Computed density of states near the Fermi level and formation energy for crystals that contain vanadium

For 12 crystals that contain vanadium, the density of states near the Fermi level and formation energy were calculated with PBEsol in GPAW and are given below.

\begin{tabular}{lrrr}
\hline
crystal & structure & DOS within 0.2 eV of the Fermi level (states/eV per atom) & formation energy (eV/atom) \\
\hline
VSe & rock salt & 1.51 & -0.3080 \\
VPt3 & Cu3Au type & 1.07 & -0.4413 \\
Sc2V2NiAg & P4/mmm & 1.04 & -0.0136 \\
Zr2V3Fe & R-3m & 0.96 & -0.1633 \\
VMnB & Fmmm & 0.94 & -0.5204 \\
VGa2 & P6\_222 & 0.88 & -0.0716 \\
KVSe2 & C2/c & 0.66 & -0.8719 \\
TiVSi2 & Cmmm & 0.66 & -0.4808 \\
VNiSiGe & Pm & 0.46 & -0.2693 \\
VCoSi4 & R-3m & 0.45 & -0.3490 \\
VGe2B & R3m & 0.43 & 0.1682 \\
SrVO3 & cubic perovskite & 0.32 & -2.8255 \\
\hline
\end{tabular}

The density of states near the Fermi level ranges from 0.32 states/eV per atom for SrVO3 to 1.51 states/eV per atom for VSe. No systematic dependence of the density of states near the Fermi level on the formation energy is apparent.